## Crystals of space group Cm that contain antimony: density and mean nearest-neighbour distance

This table holds calculated density and mean nearest-neighbour distance for 16 crystals of space group Cm that contain antimony. The method is PET-OMat-S, the program UPET 0.3.1. Mean atomic masses are taken from the formulas, not from the calculations.

| crystal | density (g/cm³) | mean atomic mass (u) | mean nearest-neighbour distance (Å) |
|---|---|---|---|
| Al2B2SbN3 | 3.547 | 29.92 | 1.70 |
| Al2B4Sb2As3P | 4.520 | 49.71 | 2.19 |
| B2SbAs | 5.599 | 54.58 | 2.14 |
| AlBSbAs | 4.568 | 58.62 | 2.27 |
| AlGa3SbAs3 | 4.792 | 72.83 | 2.51 |
| Ga3SbAs2 | 5.144 | 80.13 | 2.52 |
| AlGaIn2SbAs3 | 4.952 | 84.11 | 2.58 |
| Ga4Sb3As | 5.243 | 89.89 | 2.60 |
| Ga6Sb5As | 5.272 | 91.84 | 2.62 |
| GaInBSb3 | 5.640 | 93.44 | 2.52 |
| Ge2BiSbTeSe4 | 5.755 | 102.16 | 2.66 |
| AlIn2Sb3 | 5.018 | 103.65 | 2.77 |
| AlGaIn3Sb5 | 5.154 | 105.00 | 2.77 |
| GaGe2SbTe5 | 5.484 | 108.30 | 2.74 |
| In2AuSb3 | 6.391 | 131.98 | 2.75 |
| Bi3Sb | 8.726 | 187.17 | 3.05 |

- At 8.726 g/cm³, the density of Bi3Sb is the highest in the table. At 3.547 g/cm³, that of Al2B2SbN3 is the lowest.
- Crystals with a higher mean atomic mass mostly have a higher density as well.
- One exception is AlIn2Sb3. Its mean atomic mass is higher than that of B2SbAs, 103.65 u against 54.58 u, but its density is lower, 5.018 g/cm³ against 5.599 g/cm³.
- The lower density of AlIn2Sb3 compared with B2SbAs comes from its volume per atom, 34.3 Å³ against 16.2 Å³. This more than offsets its heavier atoms.
- The 7 crystals that contain aluminium have a mean density of 4.650 g/cm³, the others one of 5.917 g/cm³.